This table holds calculated elastic constant C44, bulk modulus and maximum zone-centre phonon frequency without LO shift for 10 crystals of space group R3m. The calculations used Stillinger-Weber as implemented in LAMMPS 22 Jul 2025. The mean atomic mass is not a calculated result. It follows from the formula.

```
crystal     C44 (GPa)  mean atomic mass (u)  bulk modulus (GPa)  max. phonon at Γ, no LO shift (cm⁻¹)
Cd4HgTe4Se         18                 124.0                44.6                                234.49
ZnCd4Te3S2         23                  96.2                49.1                                352.83
Zn5Cd2Te7          17                 103.2                50.0                                273.34
Hg5TeSeS3          18                 130.6                57.5                                340.16
Zn3Hg5Se7S         18                 111.5                59.3                                342.40
Zn5Cd2Se7          24                  78.9                62.4                                328.85
Zn2Cd2HgS5         30                  71.6                78.0                                446.69
Zn5Cd2S7           27                  55.4                81.6                                459.56
Zn5Cd2SeS6         28                  58.8                81.7                                456.69
Zn2SeS             35                  60.4                83.7                                445.64
```

For Zn2SeS the elastic constant C44 is 35 GPa, the highest elastic constant C44 listed. For Zn5Cd2Te7 it is 17 GPa, the lowest elastic constant C44 listed. In most cases, the elastic constant C44 is higher where the bulk modulus is higher.

One case against the trend: for Zn5Cd2Te7 the bulk modulus is 50.0 GPa and the elastic constant C44 is 17 GPa, for Cd4HgTe4Se the bulk modulus is 44.6 GPa and the elastic constant C44 is 18 GPa. The higher bulk modulus here comes with the lower elastic constant C44. Likewise, Hg5TeSeS3 has a higher bulk modulus than ZnCd4Te3S2 (57.5 GPa, 49.1 GPa), and still its elastic constant C44 of 18 GPa is lower than the 23 GPa found for ZnCd4Te3S2. The 4 crystals that contain tellurium have a mean elastic constant C44 of 19 GPa, the others one of 27 GPa.